# Results for the entropy at 298 K, elastic constant C12 and maximum zone-centre phonon frequency without LO shift of crystals that contain aluminium

Calculations with PET-OMAD-S in UPET 0.3.1 gave the entropy at 298 K, elastic constant C12 and maximum zone-centre phonon frequency without LO shift for 15 crystals that contain aluminium, which are tabulated below.

| crystal | entropy at 298 K (J/(K·mol of atoms)) | C12 (GPa) | max. phonon at Γ, no LO shift (cm⁻¹) |
|---|---|---|---|
| AlBN2 (P-4m2) | 7.7 | 52 | 922 |
| Al2GaN3 (I4/mmm) | 13.5 | 31 | 716 |
| AlN (zinc blende) | 10.6 | 150 | 646 |
| Al2BAsP2 (I-4m2) | 20.6 | 48 | 629 |
| AlGa2P3 (I-4m2) | 25.3 | 32 | 437 |
| LiAl2Pt (Heusler) | 25.5 | 110 | 418 |
| Al2CoRu (P4/mmm) | 23.0 | 130 | 388 |
| Al2SbP (P-4m2) | 27.5 | 30 | 386 |
| Al4SbAs3 (P-43m) | 29.4 | 47 | 375 |
| ZnAl2Se4 (I-4) | 33.1 | 28 | 374 |
| Al3Ag (R-3m) | 30.5 | 57 | 326 |
| AlGa3Sb4 (P-4m2) | 37.6 | 19 | 326 |
| Al3Co (P4/mmm) | 24.4 | 65 | 311 |
| TiAlAgIr (F-43m) | 34.3 | 165 | 283 |
| AlCuPt2 (P4/mmm) | 34.1 | 141 | 260 |

Of the crystals listed, AlBN2 had the highest maximum zone-centre phonon frequency without LO shift (922 cm⁻¹) and AlCuPt2 the lowest (260 cm⁻¹). Crystals with a higher entropy at 298 K mostly showed a lower maximum zone-centre phonon frequency without LO shift.

Against this tendency, the entropy at 298 K of Al4SbAs3 (29.4 J/(K·mol of atoms)) exceeded that of Al3Co (24.4 J/(K·mol of atoms)), while the maximum zone-centre phonon frequency without LO shift of Al4SbAs3, at 375 cm⁻¹, was higher than that of Al3Co, at 311 cm⁻¹. For the 3 crystals that contain nitrogen, the mean maximum zone-centre phonon frequency without LO shift came to 761 cm⁻¹. For the remaining crystals it came to 376 cm⁻¹.